Band gap and ionisation energy across films with (11-20) faces

The following table collects calculated values of the band gap and ionisation energy for 16 films with (11-20) faces. Each value was obtained with PBEsol, as implemented in SIESTA 5.4.2.

| crystal | crystal structure | film | band gap (eV) | ionisation energy (eV) |
|---|---|---|---|---|
| Li2NbSbO6(11-20) | R-3 | 5.1 Å | 2.5 | 6.588 |
| MgO(11-20) | wurtzite | 6.6 Å | 3.1 | 5.497 |
| Ga3Sb2As(11-20) | P3m1 | 8.5 Å | 0.8 | 4.589 |
| AlGa2SbAs2(11-20) | P3m1 | 4.1 Å | 1.6 | 5.122 |
| MgCdSe2(11-20) | P3m1 | 8.6 Å | 2.2 | 6.200 |
| Al2BiAs(11-20) | R3m | 4.2 Å | 1.5 | 4.952 |
| SiGe2Sn(11-20) | P3m1 | 4.1 Å, H-capped | 2.6 | 5.377 |
| BN(11-20) | wurtzite | 3.8 Å | 2.1 | 6.263 |
| SnPbSeS(11-20) | R3m | 4.2 Å | 1.3 | 4.662 |
| BaTlSiH(11-20) | P3m1 | 11.3 Å | 0.4 | 3.669 |
| SiSn(11-20) | wurtzite | 6.3 Å, H-capped | 2.0 | 5.013 |
| MgZn3O4(11-20) | P3m1 | 6.5 Å | 2.0 | 5.704 |
| Li2SnN2(11-20) | P-3m1 | 4.9 Å | 0.5 | 4.156 |
| Mg4TeS3(11-20) | P3m1 | 6.2 Å | 2.8 | 5.569 |
| InAlSb2(11-20) | R3m | 4.4 Å | 1.3 | 4.873 |
| SiC(11-20) | wurtzite | 6.2 Å, H-capped | 3.3 | 5.266 |

Crystals with a larger band gap tend to have a higher ionisation energy as well. SiC(11-20) and BN(11-20) run against this tendency. SiC(11-20) has the larger band gap (3.3 eV against 2.1 eV), yet its ionisation energy is lower (5.266 eV against 6.263 eV).

MgO(11-20) and Li2NbSbO6(11-20) form a second exception. MgO(11-20) has the larger band gap of the two, at 3.1 eV against 2.5 eV. Its ionisation energy, however, is lower than that of Li2NbSbO6(11-20), at 5.497 eV against 6.588 eV. A mean ionisation energy of 5.930 eV is found for the 3 crystals that contain oxygen. The rest of the table gives a mean of 5.055 eV.